This table holds calculated transverse speed of sound and Poisson's ratio for 15 crystals of space group I-4m2. The method is SevenNet-l3i5, and the program is SevenNet 0.13.0.

| crystal | transverse speed of sound (km/s) | Poisson's ratio |
|---|---|---|
| ZrSi2SnO8 | 4.19 | 0.3078 |
| WMoC | 2.46 | 0.3526 |
| ZnCd2Se3 | 1.75 | 0.3500 |
| Si2Sn3C | 2.23 | 0.3257 |
| LuNbGe2O8 | 3.51 | 0.3200 |
| Hg5Te4Se | 1.27 | 0.3476 |
| HfTiSiGeO8 | 3.90 | 0.3234 |
| BaCoCuAs2 | 1.65 | 0.3606 |
| Si3Ge5Sn2 | 2.39 | 0.3243 |
| Zr2HfNbN4 | 3.48 | 0.3197 |
| ScTaSi2O8 | 4.33 | 0.3102 |
| Ta2Mo2CN | 2.58 | 0.3382 |
| YSc2Ga2N5 | 3.36 | 0.3440 |
| MgHg2Te3 | 1.39 | 0.3440 |
| CoNiPt2 | 2.18 | 0.3572 |

Crystals with a higher transverse speed of sound mostly have a lower Poisson's ratio. Compare WMoC with MgHg2Te3. With 2.46 km/s, WMoC has the higher transverse speed of sound (against 1.39 km/s), yet its Poisson's ratio of 0.3526 is higher than the 0.3440 of MgHg2Te3.